Calculated density and volume per atom for crystals that contain hafnium

For 13 crystals that contain hafnium, the table reports the density and volume per atom. These are calculated values: VASP 6.6.1 was used with LDA throughout. The mean atomic mass needs no calculation. It is given by the formula of each crystal.

```
crystal,structure,density (g/cm³),volume per atom (Å³),mean atomic mass (u)
MgHfBi2,R-3m,9.948,25.9,155.19
HfSe2,CdI2 type,7.989,23.3,112.14
HfSnSe2S2,Pm,6.264,22.9,86.54
HfS2,CdI2 type,6.480,20.7,80.87
ZrHf3Si4,Pmm2,9.134,16.8,92.38
HfTaSi2,Pmmm,10.855,15.9,103.90
HfTiSi4,C2/m,6.377,14.7,56.45
ZrHfCo2Ni2Si4,C2/m,7.926,12.9,61.73
HfTiO4,I-4m2,6.535,12.3,48.39
HfTiPd2O6,R3,7.970,11.2,53.52
HfSnO4,P2_1/m,8.985,11.1,60.20
HfSi7C8,P3m1,4.527,10.8,29.45
HfSi2GeO8,I-4m2,6.079,9.9,36.27
```

Crystals with a higher mean atomic mass mostly have a higher density as well, though not in every case. Compare HfSnSe2S2 with HfTiPd2O6. Although HfSnSe2S2 has the higher mean atomic mass (86.54 u, against 53.52 u for HfTiPd2O6), its density of 6.264 g/cm³ is lower than the 7.970 g/cm³ of HfTiPd2O6. Compared with HfTiPd2O6, the crystal HfSnSe2S2 has heavier atoms but still a lower density. The larger volume per atom explains this: 22.9 Å³ for HfSnSe2S2 and 11.2 Å³ for HfTiPd2O6. HfTaSi2 has the highest density in this set, 10.855 g/cm³, while HfSi7C8 has the lowest, 4.527 g/cm³. LDA usually gives volumes slightly smaller than measured, and so densities slightly too high. Some of these crystals exist only on paper, and calculations of this kind do not show which of them can be made.